# Comparison of films that contain phosphorus by band gap, surface energy and ionisation energy

The band gap, surface energy and ionisation energy of 6 films that contain phosphorus follow, all computed in Quantum ESPRESSO with PBE.

```
crystal         crystal structure    film  band gap (eV)  surface energy (J/m²)  ionisation energy (eV)
GaPO4(100)                    I-4  10.0 Å           3.14                  0.859                    8.42
Ca2PI(11-20)                 R-3m   8.6 Å           1.49                  0.672                    3.89
GaInAsP(11-20)                R3m  10.4 Å           0.99                  0.567                    5.07
Al2GaAs2P(010)                 Cm   4.0 Å           1.93                  0.567                    5.61
Al5As2P3(100)                Imm2   7.9 Å           1.35                  0.804                    5.59
B3SbP2(11-20)                P3m1   8.5 Å           0.17                  1.187                    4.94
```

A higher ionisation energy mostly goes with a larger band gap. Compare GaInAsP(11-20) with Ca2PI(11-20): the ionisation energy of GaInAsP(11-20) is higher at 5.07 eV (against 3.89 eV), but its band gap of 0.99 eV is smaller than the 1.49 eV of Ca2PI(11-20).

At the top in band gap stands GaPO4(100) with 3.14 eV, at the bottom B3SbP2(11-20) with 0.17 eV. Of the crystals listed, 3 contain gallium. Their mean band gap is 2.02 eV, that of the others 1.00 eV.